# Point defects in crystals that contain indium: change in volume per atom and distance to the site's neighbours

Below you will find 10 point defects in crystals that contain indium with their change in volume per atom and distance to the site's neighbours, all of them computed with PET-OMat-S+D3(BJ) in UPET.

<table>
<tr><th>crystal</th><th>crystal structure</th><th>defect</th><th>change in volume (%)</th><th>mean distance to neighbours (Å)</th></tr>
<tr><td>InTe</td><td>P6_3/mmc</td><td>6.25% As</td><td>-1.39</td><td>2.6415</td></tr>
<tr><td>In3SbP2</td><td>P3m1</td><td>Se-doped, cell of 24 atoms</td><td>-1.09</td><td>2.7365</td></tr>
<tr><td>Al2In3As5</td><td>Cm</td><td>P-doped, cell of 30 atoms</td><td>-0.78</td><td>2.5087</td></tr>
<tr><td>GaIn3Se4</td><td>P3m1</td><td>S-doped, cell of 32 atoms</td><td>-0.63</td><td>2.5457</td></tr>
<tr><td>AlInSbAs</td><td>R3m</td><td>Cd-doped, cell of 32 atoms</td><td>-0.61</td><td>2.7066</td></tr>
<tr><td>AlGa2In2As5</td><td>R3m</td><td>Zn-doped, cell of 40 atoms</td><td>-0.31</td><td>2.4726</td></tr>
<tr><td>Ga3InAs4</td><td>Amm2</td><td>Sn-doped, cell of 32 atoms</td><td>0.34</td><td>2.6087</td></tr>
<tr><td>AlIn3As2P2</td><td>Pmm2</td><td>Si-doped, cell of 32 atoms</td><td>0.57</td><td>2.5417</td></tr>
<tr><td>Al2InAs3</td><td>P3m1</td><td>Sn-doped, −1% biaxial strain in the (0001) plane, cell of 24 atoms</td><td>1.30</td><td>2.6374</td></tr>
<tr><td>In3SbAsP</td><td>Pm</td><td>Te-doped, cell of 24 atoms</td><td>2.47</td><td>2.8797</td></tr>
</table>

Knowing the change in volume per atom of one of these crystals doesn't tell you much about its distance to the site's neighbours. The smallest distance to the site's neighbours belongs to Zn-doped AlGa2In2As5, at 2.4726 Å. The largest belongs to Te-doped In3SbAsP, at 2.8797 Å. The 3 crystals that contain antimony have a mean distance to the site's neighbours of 2.7743 Å, the others one of 2.5652 Å.